**Table of minimum optical phonon frequency, mean nearest-neighbour distance and isotopically pure lattice thermal conductivity at 300 K for crystals of space group Imm2**

The following table gathers 11 crystals of space group Imm2, together with their minimum optical phonon frequency, mean nearest-neighbour distance and isotopically pure lattice thermal conductivity at 300 K as calculated at the r2SCAN level in the unnamed code. The mean atomic mass is included for comparison. It follows from the formula rather than from any calculation.

| crystal | min. optical phonon at Γ (cm⁻¹) | mean nearest-neighbour distance (Å) | mean atomic mass (u) | lattice thermal conductivity at 300 K, single isotopes (W/(m K)) |
|---|---|---|---|---|
| Cu2SnTe3 | 47.75 | 2.610 | 105 | 7.8 |
| Zn2CdSe3 | 51.23 | 2.483 | 80 | 8.0 |
| Ga5AsP4 | 77.88 | 2.367 | 55 | 50.3 |
| Ga2InAs3 | 63.38 | 2.481 | 80 | 20.9 |
| Ga2InSb3 | 47.87 | 2.682 | 103 | 16.1 |
| In5AsP4 | 51.42 | 2.565 | 77 | 38.4 |
| Cd3Te2Se | 36.20 | 2.721 | 112 | 4.9 |
| Ga2InN3 | 129.41 | 1.977 | 49 | 89.4 |
| MgCd2Te3 | 37.45 | 2.811 | 105 | 5.3 |
| Al5AsP4 | 96.14 | 2.379 | 33 | 49.1 |
| In5Sb2As3 | 38.06 | 2.680 | 104 | 10.9 |

If you plot the mean atomic mass against the minimum optical phonon frequency, most points follow a falling trend, so a higher minimum optical phonon frequency usually means a lower mean atomic mass. Not every pair follows the trend. Compare Cu2SnTe3 and In5Sb2As3: the minimum optical phonon frequency is 47.75 cm⁻¹ for Cu2SnTe3 and 38.06 cm⁻¹ for In5Sb2As3, while the mean atomic mass is 105 u and 104 u, so here the mean atomic mass is higher for the crystal whose minimum optical phonon frequency is higher. The 3 crystals that contain tellurium have a mean minimum optical phonon frequency of 40.47 cm⁻¹, while the others average 69.42 cm⁻¹. In Al5AsP4 96.14 cm⁻¹, Ga5AsP4 77.88 cm⁻¹, In5AsP4 51.42 cm⁻¹, where only one element changes down a group of the periodic table, each step brings a lower minimum optical phonon frequency. The minimum optical phonon frequency is highest for Ga2InN3, at 129.41 cm⁻¹, and lowest for Cd3Te2Se, at 36.20 cm⁻¹.